The table below lists the mean nearest-neighbour distance and density of 12 crystals of three elements. All values were calculated with PET-OMAD-S in UPET.

```
crystal            mean nearest-neighbour distance (Å)  density (g/cm³)
GePb3O8 (Immm)                                    2.01             8.75
HfNbSi2 (Pmmn)                                    2.62             8.30
ZrHfSi2 (P2_1/m)                                  2.58             7.96
AgPbAs (P4_2/mmc)                                 2.63             7.85
Mg4CdAg5 (P4/mmm)                                 2.84             7.02
MgHfN2 (I-42d)                                    2.06             6.88
Al2CuAg (Heusler)                                 2.66             6.43
Sn4Se3S (Pmmm)                                    2.93             6.02
Mg2ZnO3 (C2/m)                                    2.11             4.72
TaNbO5 (I4mm)                                     1.91             4.46
Rb2BrF (P4/mmm)                                   3.22             3.36
Mg2ZnS3 (I-4m2)                                   2.39             2.72
```

The mean nearest-neighbour distance ranges from 1.91 Å for TaNbO5 to 3.22 Å for Rb2BrF. No clear trend connects the mean nearest-neighbour distance with the density here.